Minimum direct gaps calculated for crystals of space group P4/nmm

Using FLEUR, the minimum direct gaps of the 13 crystals of space group P4/nmm collected in this table were computed with WC. Prior to computing the properties, each structure was relaxed with PBEsol. The column of mean atomic masses is derived from the formulas rather than computed.

| crystal | minimum direct gap (eV) | mean atomic mass (u) |
|---|---|---|
| KCdAs | 0.18 | 75.48 |
| NaCuS | 0.34 | 39.53 |
| WO3 | 0.59 | 57.96 |
| KCaBi | 1.13 | 96.05 |
| LiBeAs | 1.30 | 30.29 |
| LaCuSO | 1.55 | 62.63 |
| KLiTe | 2.48 | 57.88 |
| KLiSe | 2.62 | 41.67 |
| RbLiS | 2.95 | 41.49 |
| NaLiS | 3.11 | 20.66 |
| KLiS | 3.20 | 26.03 |
| BaBrF | 4.68 | 78.74 |
| SrBrF | 5.04 | 62.17 |

At the upper end of the range of minimum direct gap lies SrBrF with 5.04 eV, and at the lower end KCdAs with 0.18 eV. No clear relation between the mean atomic mass and the minimum direct gap is apparent in this table. The series KLiS 3.20 eV, KLiSe 2.62 eV, KLiTe 2.48 eV shows a steady fall of the minimum direct gap as one element is exchanged for those below it in its group.